**Table of ionisation energy, minimum direct gap and electron affinity for films that contain selenium**

Listed here are 14 films that contain selenium with their ionisation energy, minimum direct gap and electron affinity. The values were calculated with HSE06@PBE, using GPAW. Structural relaxation had been carried out earlier with PBE.

| crystal | crystal structure | film | ionisation energy (eV) | minimum direct gap (eV) | electron affinity (eV) |
|---|---|---|---|---|---|
| Te5Se(100) | C2 | 5.8 Å | 5.7 | 0.91 | 5.3 |
| ZnIn2Se4(101) | I-42m | 10.5 Å | 6.4 | 1.82 | 4.6 |
| Cd2SeS(11-20) | R3m | 8.6 Å | 6.5 | 2.26 | 4.2 |
| Cd2TeSe(11-20) | P3m1 | 9.1 Å | 6.1 | 2.10 | 4.0 |
| GaInTeSe(100) | C2 | 8.4 Å | 5.2 | 1.61 | 3.9 |
| Mg3Zn3Se5S(010) | Cm | 18.5 Å | 6.6 | 2.88 | 3.7 |
| GeSnTeSe(11-20) | R3m | 4.2 Å | 5.2 | 1.61 | 3.7 |
| Mg2TeSe(001) | – | 12 Å, Se at the surface | 5.3 | 1.78 | 3.5 |
| MgZnSe2(11-20) | R3m | 8.3 Å | 6.6 | 3.13 | 3.5 |
| MgZnSeS(11-20) | P3m1 | 10.1 Å | 6.7 | 3.38 | 3.3 |
| Bi2Sb2Te3Se3(010) | Cm | 4.2 Å | 5.6 | 2.38 | 3.3 |
| ZnBeSe2(11-20) | P3m1 | 5.8 Å | 6.6 | 3.67 | 3.2 |
| Mg2SeS(11-20) | P3m1 | 6.2 Å | 6.8 | 3.89 | 2.9 |
| NaLiSe(110) | – | 10 Å, Li at the surface | 5.9 | 3.21 | 2.8 |

Crystals with a higher ionisation energy tend to have a larger minimum direct gap as well, although the relation is not strict. The tendency does not hold for ZnIn2Se4(101) and Bi2Sb2Te3Se3(010). With an ionisation energy of 6.4 eV, ZnIn2Se4(101) exceeds Bi2Sb2Te3Se3(010) (5.6 eV), while its minimum direct gap of 1.82 eV is smaller than the 2.38 eV of Bi2Sb2Te3Se3(010). A mean ionisation energy of 5.5 eV is found for the 6 crystals that contain tellurium, and one of 6.5 eV for the remainder.